Volume per atom, elastic constant C12 and elastic constant C44 of crystals that contain zirconium

Calculated values of volume per atom, elastic constant C12 and elastic constant C44 are reported here for 12 crystals that contain zirconium. They were obtained with UPET at the PET-MAD-S 1.6 level.

| crystal | structure | volume per atom (Å³) | C12 (GPa) | C44 (GPa) |
|---|---|---|---|---|
| MgZr4GeC2 | P-6m2 | 17.8 | 50 | 43 |
| ZrTe | WC type | 24.4 | 54 | 86 |
| ZrHf5 | P-6m2 | 22.7 | 60 | 39 |
| ZrHg3 | Cu3Au type | 21.6 | 77 | 28 |
| Zr4AlSiN2 | P-6m2 | 16.0 | 82 | 121 |
| Zr2RuC | P6_3/mmc | 15.7 | 84 | 63 |
| ZrGa2Cu | P4/nmm | 16.7 | 88 | 49 |
| Zr3VRu3Si2 | P-62m | 16.2 | 90 | 93 |
| Zr2HfTi2N5 | R-3m | 11.0 | 114 | 179 |
| Zr2ZnPd | Heusler | 18.5 | 127 | 33 |
| Zr4Hf3C2N5 | I4mm | 12.2 | 171 | 110 |
| ZrV5CN5 | P3m1 | 9.1 | 179 | 149 |

Crystals with a larger volume per atom generally have a lower elastic constant C12, although the trend is not without exceptions. The trend does not hold for Zr2ZnPd and Zr4AlSiN2. The volume per atom is larger for Zr2ZnPd (18.5 Å³) than for Zr4AlSiN2 (16.0 Å³), but the elastic constant C12 of Zr2ZnPd, 127 GPa, is higher than the 82 GPa of Zr4AlSiN2. ZrV5CN5 shows the highest elastic constant C12 of all entries, 179 GPa. At the other end of the range lies MgZr4GeC2, with 50 GPa.